**The net spin moments per atom of crystals of two elements as calculated**

I used FLEUR with LDA (VWN) to calculate the net spin moments per atom of 8 crystals of two elements. The table collects the results. For the structures I relied on a prior relaxation with r2SCAN. I did not calculate the mean atomic mass. It follows directly from the formula of each crystal.

```
crystal             mean atomic mass (u)  net moment per atom (μB)
AuRh3 (Cu3Au type)                   126                      0.00
AuRh (P4/mmm)                        150                      0.00
Ti3Cu4 (I4/mmm)                       57                      0.01
LaNi5 (P6/mmm)                        72                      0.10
Ag4Mo (I4/m)                         105                      0.45
NiPt (P4/mmm)                        127                      0.45
CoPt3 (Cu3Au type)                   161                      0.69
Ti3Co4 (I4/mmm)                       54                      0.70
```

The crystals AuRh3 and NiPt have nearly the same mean atomic mass (126 u and 127 u), but their net spin moment per atom differs clearly: 0.00 μB against 0.45 μB. I see no clear relation between the mean atomic mass and the net spin moment per atom in this table.